Computed values for crystals of space group P4/nmm: elastic constant C44 and bulk modulus

Using SIESTA with LDA, the elastic constant C44 and bulk modulus were calculated for 12 crystals of space group P4/nmm, and the results are gathered in the table.

| crystal | C44 (GPa) | bulk modulus (GPa) |
|---|---|---|
| NaCuS | 32 | 67.70 |
| KNaSe | 10 | 24.19 |
| TaPd | 127 | 248.71 |
| NaCuSe | 23 | 54.41 |
| KLiSe | 15 | 31.57 |
| ZrAg | 86 | 136.58 |
| NaLiSe | 21 | 32.13 |
| CsLiSe | 11 | 25.07 |
| RbLiSe | 8 | 27.24 |
| PbO | 18 | 33.18 |
| WO3 | 63 | 213.26 |
| LiInO2 | 29 | 118.16 |

Of all entries, TaPd shows the highest elastic constant C44, 127 GPa, and RbLiSe the lowest, 8 GPa. Looking down the table, the crystals with a higher elastic constant C44 mostly show a higher bulk modulus as well.

Still, there are departures from the trend, such as NaCuS and LiInO2. Here NaCuS has the higher elastic constant C44, at 32 GPa against 29 GPa, while its bulk modulus is lower, at 67.70 GPa against 118.16 GPa. The series NaLiSe 21 GPa, KLiSe 15 GPa, RbLiSe 8 GPa, CsLiSe 11 GPa shows no steady trend in the elastic constant C44 as one element moves down its group. Splitting the table helps here: the 6 crystals that contain selenium average 15 GPa in elastic constant C44, the remaining ones 59 GPa.